### Films with (010) faces: density of states near the Fermi level and work function

For 6 films with (010) faces, the density of states near the Fermi level and work function were calculated with r2SCAN in VASP 6.6.1 and are given in the table. The geometries come from a prior relaxation with PBEsol.

| crystal | crystal structure | film | DOS within 0.2 eV of the Fermi level (states/eV per atom) | work function (eV) |
|---|---|---|---|---|
| Zr5HfN6(010) | C2/m | 9.6 Å | 0.33 | 2.6 |
| CoNiSiGe(010) | Pmn2_1 | 5.3 Å | 0.99 | 4.8 |
| NiPtRu2(010) | Cm | 5.3 Å | 1.46 | 4.8 |
| PtGe2(010) | Pnnm | 6.2 Å | 0.52 | 4.7 |
| Al3Ag(010) | R-3m | 7.2 Å | 0.27 | 4.2 |
| TiNbGe2(010) | Cmmm | 9.4 Å | 0.61 | 3.7 |

Density of states near the Fermi level and work function tend to rise together in this table. Compare Zr5HfN6(010) with Al3Ag(010): density of states near the Fermi level 0.33 states/eV per atom against 0.27 states/eV per atom, work function 2.6 eV against 4.2 eV. The density of states near the Fermi level of Zr5HfN6(010) is higher, yet its work function is smaller. Density of states near the Fermi level ranges from 0.27 states/eV per atom for Al3Ag(010) to 1.46 states/eV per atom for NiPtRu2(010).